Below: Debye temperature and mean nearest-neighbour distance for 15 crystals that contain aluminium, as calculated with PET-MAD-S 1.6 in UPET. Mean atomic masses were taken from the formulas, not from the calculations.

```
crystal      structure  elastic Debye temperature (K)  mean nearest-neighbour distance (Å)  mean atomic mass (u)
La3AlP           Pm-3m                         244.02                               3.0022                  94.9
Li2AlPd          F-43m                         353.97                               2.6335                  36.8
AlInSe3            R32                         263.58                               2.5989                  75.7
AlIn3As4         P-43m                         259.00                               2.5384                  83.9
Al2SbAs         Pmn2_1                         323.07                               2.5173                  62.7
CaAl4PbSe8        P422                         238.23                               2.5118                  70.5
Al3In2As3P2       Imm2                         337.01                               2.4621                  59.7
AlGaIn6P8           P1                         318.57                               2.4611                  64.6
Al5InAs5P           Pm                         360.29                               2.4462                  54.6
AlGa5As3P3          Cm                         373.28                               2.3865                  57.8
Hf6AlSiC4        P-6m2                         433.53                               2.3642                  97.8
Al4Cu4Se7S        Imm2                         302.01                               2.3636                  59.2
Sc3AlN4          Pm-3m                         951.44                               2.2005                  27.2
Sc2AlIn3N6        Fmmm                         648.35                               2.1855                  45.4
YAlIn2N4            Cm                         410.79                               2.0404                  50.2
```

At the top of the range for Debye temperature stood Sc3AlN4 with 951.44 K, and at the bottom stood CaAl4PbSe8 with 238.23 K. In most cases, a crystal with a higher Debye temperature showed a smaller mean nearest-neighbour distance. Li2AlPd and CaAl4PbSe8 were one exception. Although Li2AlPd had the higher Debye temperature (353.97 K, against 238.23 K for CaAl4PbSe8), its mean nearest-neighbour distance of 2.6335 Å was larger than the 2.5118 Å of CaAl4PbSe8. For the 3 crystals that contain nitrogen, the mean Debye temperature came to 670.19 K. For the remaining crystals it came to 317.21 K.